### Calculated ionisation energy, electron affinity and band gap for films with (010) faces

This memo covers 12 films with (010) faces. For each, ionisation energy, electron affinity and band gap were calculated with LAK, using VASP. The crystal structures were relaxed beforehand with PBEsol.

| crystal | crystal structure | film | ionisation energy (eV) | electron affinity (eV) | band gap (eV) |
|---|---|---|---|---|---|
| Zn3HgS4(010) | Cm | 3.9 Å | 6.436 | 3.44 | 3.00 |
| ZnGeN2(010) | Pna2_1 | 9.6 Å | 6.239 | 4.10 | 2.14 |
| ScAlInN3(010) | Imm2 | 8.9 Å | 4.493 | 2.40 | 2.09 |
| Ta2O5(010) | Cmmm | 6.5 Å | 5.902 | 3.28 | 2.62 |
| AgBi2S3Cl(010) | P2_1/m | 9.9 Å | 5.383 | 3.87 | 1.51 |
| Ga3In2As3P2(010) | Imm2 | 6.1 Å | 5.004 | 4.80 | 0.20 |
| MgZn2CdTe4(010) | Cm | 4.4 Å | 5.621 | 2.87 | 2.75 |
| AlGa2SbAs2(010) | Imm2 | 10.3 Å | 4.947 | 4.01 | 0.94 |
| ZrHfO4(010) | Pmmn | 3.6 Å | 6.451 | 2.24 | 4.21 |
| Al2GaInP4(010) | Cm | 7.9 Å | 5.960 | 4.02 | 1.94 |
| Al2GaP3(010) | – | 12 Å, P at the surface | 5.984 | 4.07 | 1.91 |
| ScAlN2(010) | C2/m | 7.6 Å | 3.997 | 2.86 | 1.14 |

The ionisation energy of ZrHfO4(010) is the highest in the set (6.451 eV). The ionisation energy of ScAlN2(010) is the lowest (3.997 eV). Sorting by ionisation energy roughly sorts by band gap too. A higher ionisation energy mostly means a larger band gap.

The trend fails for AgBi2S3Cl(010) and ScAlInN3(010). Of the two, AgBi2S3Cl(010) has the higher ionisation energy, at 5.383 eV against 4.493 eV. Yet its band gap of 1.51 eV is smaller than the 2.09 eV of ScAlInN3(010). The same kind of exception occurs for Al2GaP3(010) and MgZn2CdTe4(010). Al2GaP3(010) has the higher ionisation energy, 5.984 eV compared with 5.621 eV. Its band gap, however, is smaller, 1.91 eV compared with 2.75 eV. Mean ionisation energy: 4.910 eV for the 3 crystals that contain nitrogen, 5.743 eV for the rest.